For 13 crystals of space group R-3m that contain silver, the formation energy and volume per atom were calculated in MACE with MACE-MPA-0, and the table collects the results.

```
crystal,formation energy (eV/atom),volume per atom (Å³)
La2AlAgAu4,-0.637,22.9
Y4CdAgHg2,-0.435,25.6
Ag2ICl,-0.409,25.6
CaAg4As2,-0.295,20.3
CaAg4Sb2,-0.277,22.8
CuAg3O2,-0.270,17.2
CaAg4Bi2,-0.182,23.8
AgSbS2,-0.150,21.8
Ni4CuAgSn2,-0.089,14.1
Al3Ag,-0.028,16.7
Al4Ag,-0.018,16.7
InAg2,0.020,20.2
Co3AgW2,0.447,13.3
```

For CaAg4As2 20.3 Å³, CaAg4Sb2 22.8 Å³, CaAg4Bi2 23.8 Å³, the volume per atom went up with each step down the group. As a tendency, crystals with a higher formation energy showed a smaller volume per atom. A counterexample was CaAg4Bi2 compared with CaAg4As2. Its formation energy of -0.182 eV/atom exceeded the -0.295 eV/atom of CaAg4As2, but its volume per atom of 23.8 Å³ was larger than the 20.3 Å³ of CaAg4As2.